The work function and density of states near the Fermi level of 10 films that contain lead are given in the table below. None of these values is measured: each was calculated with PBE in VASP 6.6.1.

| crystal | crystal structure | film | work function (eV) | DOS within 0.2 eV of the Fermi level (states/eV per atom) |
|---|---|---|---|---|
| Si4GePb(11-20) | P3m1 | 6.1 Å | 4.485 | 0.30 |
| NiPb3P4(100) | I-42m | 11.9 Å | 4.244 | 0.39 |
| Ag3Hg2Pb5(110) | – | 13 Å, Hg at the surface | 4.092 | 0.50 |
| Cu2Au2Sn3Pb(010) | – | 11 Å, Pb at the surface | 4.086 | 0.54 |
| Ag3Au2Pb5(110) | – | 13 Å, Au at the surface | 4.051 | 0.45 |
| AuSn2Pb2(100) | Aea2 | 10.4 Å | 4.021 | 0.49 |
| ZnPb(110) | CsCl type | 7.8 Å | 3.959 | 0.53 |
| Mg3Cd2Pb(110) | – | 8 Å, Pb at the surface | 3.856 | 0.33 |
| Ge4Sn3Pb(100) | – | 11 Å, Pb at the surface | 3.809 | 0.39 |
| SrPb(010) | Cmcm | 6.2 Å | 2.328 | 0.43 |

- The density of states near the Fermi level is highest for Cu2Au2Sn3Pb(010), at 0.54 states/eV per atom, and lowest for Si4GePb(11-20), at 0.30 states/eV per atom.
- The work function and the density of states near the Fermi level do not appear to be related in any obvious way here.
- If the table is split into the 3 crystals that contain gold and the remainder, the mean density of states near the Fermi level is 0.49 states/eV per atom for the first group and 0.41 states/eV per atom for the second.